Each row of the table is one of 16 crystals that contain palladium, and the columns give the Fermi velocity, net spin moment per atom and degree of spin polarisation near the Fermi level. These values were obtained by calculation with LAK in VASP. The geometry of each crystal comes from an earlier relaxation with PBE, a separate method.

| crystal | structure | mean Fermi velocity (×10⁵ m/s) | net moment per atom (μB) | degree of spin polarisation (%) |
|---|---|---|---|---|
| NiPd | R-3m | 6.65 | 0.6 | 30 |
| CoPdPt | I4mm | 5.59 | 0.9 | 52 |
| FePdPt | Imm2 | 5.29 | 1.3 | 53 |
| CoPd | P-3m1 | 4.22 | 1.2 | 66 |
| FeCoPd | I4mm | 4.13 | 1.8 | 62 |
| FeCoPd2 | Pmm2 | 4.03 | 1.4 | 62 |
| NiPd | CsCl type | 3.99 | 0.6 | 79 |
| MnCoPd2 | Pmmm | 3.97 | 1.7 | 63 |
| CoNi2Pd | F-43m | 3.69 | 0.9 | 73 |
| CoNiPd | I4mm | 3.44 | 1.0 | 71 |
| NiPd | P4/mmm | 3.40 | 0.6 | 79 |
| Co2NiPd | P-6m2 | 3.38 | 1.2 | 74 |
| CoPd | WC type | 3.37 | 1.2 | 76 |
| NiPd | WC type | 3.03 | 0.6 | 76 |
| Ni3Pd | Cu3Au type | 2.96 | 0.7 | 75 |
| Ni2Pd | Immm | 2.93 | 0.7 | 79 |

- In this table, Fermi velocity and degree of spin polarisation near the Fermi level tend to pull against each other, with a higher Fermi velocity in most cases pairing with a lower degree of spin polarisation near the Fermi level.
- The trend breaks for NiPd (CsCl type) and Co2NiPd: NiPd (CsCl type) has a higher Fermi velocity (3.99 ×10⁵ m/s, against 3.38 ×10⁵ m/s for Co2NiPd), but the degree of spin polarisation near the Fermi level of NiPd (CsCl type) is higher, at 79 % against 74 %.
- We can also point to NiPd (P4/mmm) and Ni3Pd as an exception. The values of Fermi velocity are 3.40 ×10⁵ m/s and 2.96 ×10⁵ m/s, so NiPd (P4/mmm) has the higher Fermi velocity. Its degree of spin polarisation near the Fermi level, though, is higher than that of Ni3Pd, with 79 % against 75 %.
- Of all the crystals listed, NiPd (R-3m) has the highest Fermi velocity and Ni2Pd the lowest Fermi velocity, with 6.65 ×10⁵ m/s and 2.93 ×10⁵ m/s.